**Lattice parameters a for a set of crystals of space group I4/mmm**

The table below lists the lattice parameters a of 8 crystals of space group I4/mmm, calculated with PBE+D4 in the unnamed code. The column for the mean atomic mass is derived from the formula of each crystal rather than from the calculations.

```
crystal  a (Å)  mean atomic mass (u)
TiH2     3.170                  16.6
Ca2ZnN2  3.558                  34.7
SnF4     4.136                  38.9
SrO2     3.544                  39.9
BaAl4    4.512                  49.1
LaC2     3.911                  54.3
BaO2     3.810                  56.4
Sr2Sb    4.989                  99.0
```

In most cases, a higher mean atomic mass is accompanied by a larger lattice parameter a. Compared with SnF4, BaO2 has the higher mean atomic mass (56.4 u against 38.9 u) and nevertheless the smaller lattice parameter a (3.810 Å against 4.136 Å), contrary to the tendency. The largest lattice parameter a in the table belongs to Sr2Sb, at 4.989 Å, while the smallest is that of TiH2, at 3.170 Å.